We consider 15 cadmium-doped crystals. Their substitution energy and density of states near the Fermi level were computed in VASP at the PBEsol level and are listed below.

| crystal | crystal structure | defect | substitution energy (eV) | DOS within 0.4 eV of the Fermi level (states/eV per atom) |
|---|---|---|---|---|
| In2Au3Pd6Bi | I4/mmm | Cd-doped, cell of 24 atoms | -0.2 | 0.4 |
| ZrAg5Sn2 | Pmm2 | Cd-doped, cell of 32 atoms | 0.3 | 0.4 |
| ReSi | P2_13 | Cd-doped, cell of 32 atoms | 2.4 | 0.6 |
| NaCu2 | cubic Laves | Cd-doped, cell of 24 atoms | -0.2 | 0.3 |
| MnCu2SnS4 | I-42m | Cd-doped, cell of 32 atoms | 0.0 | 0.2 |
| AlGaBiAs | R3m | Cd-doped, cell of 28 atoms | 0.5 | 0.1 |
| Al4CuPt | P4/mmm | Cd-doped, cell of 24 atoms | 1.1 | 0.3 |
| YCu | CsCl type | Cd-doped, cell of 32 atoms | -0.1 | 0.7 |
| Al3In | I4/mmm | Cd-doped, cell of 32 atoms | 0.1 | 0.4 |
| Mg2WB6 | P6/mmm | Cd-doped, cell of 36 atoms | 2.2 | 0.2 |
| InAg3 | Cu3Au type | Cd-doped, cell of 32 atoms | -0.1 | 0.3 |
| InAuTe2 | P3m1 | Cd-doped, cell of 36 atoms | -0.6 | 0.2 |
| CaPd5 | P6/mmm | Cd-doped, cell of 36 atoms | 2.3 | 0.8 |
| InPt5P | P4/mmm | Cd-doped, cell of 28 atoms | 0.6 | 0.3 |
| MgZn2 | P6_3/mmc | Cd-doped, cell of 36 atoms | 0.5 | 0.3 |

Among these crystals, the substitution energy of Cd-doped ReSi is highest, namely 2.4 eV. That of Cd-doped InAuTe2 is lowest, namely -0.6 eV. For these crystals, the density of states near the Fermi level and the substitution energy appear to be unrelated. On average, the substitution energy is 0.0 eV for the 5 crystals that contain indium, and 0.9 eV for the rest. All defects considered here are neutral. Energies are given for atoms exchanged with the pure elements.